I calculated the transverse speed of sound, maximum zone-centre phonon frequency without LO shift and longitudinal speed of sound of 10 crystals that contain hafnium with PET-OMat-S in UPET and list the results in the table below.

| crystal | structure | transverse speed of sound (km/s) | max. phonon at Γ, no LO shift (cm⁻¹) | longitudinal speed of sound (km/s) |
|---|---|---|---|---|
| HfTi2CN2 | I4/mmm | 4.5 | 632.97 | 7.6 |
| HfVO4 | P2_1/c | 3.8 | 765.74 | 7.0 |
| Hf2NbAlO8 | Cmm2 | 3.8 | 793.37 | 6.8 |
| HfAlC2 | P4/mmm | 3.8 | 688.19 | 6.6 |
| Hf3Ti2NbN6 | Amm2 | 3.6 | 677.78 | 6.5 |
| HfCrN2 | Pmm2 | 3.8 | 614.51 | 6.4 |
| Hf2CrN3 | I4/mmm | 3.4 | 669.94 | 6.0 |
| Hf4CN3 | I4/mmm | 3.4 | 597.16 | 5.9 |
| Hf2SiN4 | Cc | 3.0 | 867.69 | 5.4 |
| HfWSi | Ima2 | 2.5 | 400.82 | 4.8 |

The transverse speed of sound ranges from 2.5 km/s for HfWSi to 4.5 km/s for HfTi2CN2. Crystals with a higher transverse speed of sound tend to have a higher longitudinal speed of sound as well. An exception is found for HfCrN2 and Hf3Ti2NbN6: the transverse speed of sound of HfCrN2 is higher (3.8 km/s against 3.6 km/s), yet its longitudinal speed of sound is lower (6.4 km/s against 6.5 km/s). I find a mean transverse speed of sound of 3.9 km/s for the 3 crystals that contain carbon, and of 3.4 km/s for all others. These calculations do not show whether all of these crystals can be made, and some of them exist only on paper.